The band gaps in this table belong to 11 crystals that contain tellurium and result from calculations with PBE0@PBE in GPAW. You start from structures that were already relaxed with PBE. The formula alone fixes the mean atomic mass, so this column does not come from the calculations.

<table>
<tr><th>crystal</th><th>structure</th><th>band gap (eV)</th><th>mean atomic mass (u)</th></tr>
<tr><td>Sn2PbTe2Se</td><td>P2_1/m</td><td>0.92</td><td>129.8</td></tr>
<tr><td>GeSnTeS</td><td>R3m</td><td>1.10</td><td>87.8</td></tr>
<tr><td>InGe4BiSb2Te10</td><td>Pm</td><td>1.14</td><td>118.5</td></tr>
<tr><td>Tl2CdSnTe4</td><td>I-42m</td><td>1.54</td><td>143.8</td></tr>
<tr><td>Cd2TeSe</td><td>P-4m2</td><td>1.83</td><td>107.8</td></tr>
<tr><td>Ag6TeSI2</td><td>C2</td><td>1.95</td><td>106.1</td></tr>
<tr><td>Zn2TeSe</td><td>R3m</td><td>1.99</td><td>84.3</td></tr>
<tr><td>Bi2TeS2</td><td>I4_1md</td><td>2.66</td><td>121.9</td></tr>
<tr><td>Na2Te</td><td>Pnma</td><td>2.98</td><td>57.9</td></tr>
<tr><td>WTeO6</td><td>I4/m</td><td>3.37</td><td>50.9</td></tr>
<tr><td>W3TeO12</td><td>Pmmm</td><td>3.40</td><td>54.4</td></tr>
</table>

Sort the table by band gap, and the mean atomic mass mostly decreases along it. Bi2TeS2 does not fit this tendency: its band gap is larger than that of GeSnTeS (2.66 eV against 1.10 eV), yet its mean atomic mass is higher, 121.9 u against 87.8 u. The 3 crystals that contain tin have a mean band gap of 1.19 eV. The others average 2.42 eV.